Below are the minimum direct gap and effective electron mass of 6 crystals that contain oxygen. They were calculated with LDA. The program was CP2K. The structures used here were not relaxed with the same method. Their relaxation had been done with HSE06. Unlike the other columns, the mean atomic mass does not come from the calculations. It is read off the formula.

```
crystal	structure	minimum direct gap (eV)	mean atomic mass (u)	electron mass (mₑ)
SnPb3O6	R-3	1.3	83.63	1.7
Cd5S4O	I-4m2	0.4	70.63	0.1
LaBiO4	C2/c	1.1	68.65	0.4
ZnAlNO	Pca2_1	2.2	30.59	0.3
Na2InH4BrO4	P4/nmm	3.2	25.73	0.4
Na2InH4ClO4	P4/nmm	3.3	22.02	0.4
```

Where the mean atomic mass is higher, the minimum direct gap is usually smaller. SnPb3O6 and Cd5S4O go against this tendency. The mean atomic mass of SnPb3O6 is higher, at 83.63 u against 70.63 u. Yet its minimum direct gap is larger, at 1.3 eV against 0.4 eV. No crystal in the table has a minimum direct gap above that of Na2InH4ClO4, which is 3.3 eV. None has a minimum direct gap below that of Cd5S4O, which is 0.4 eV.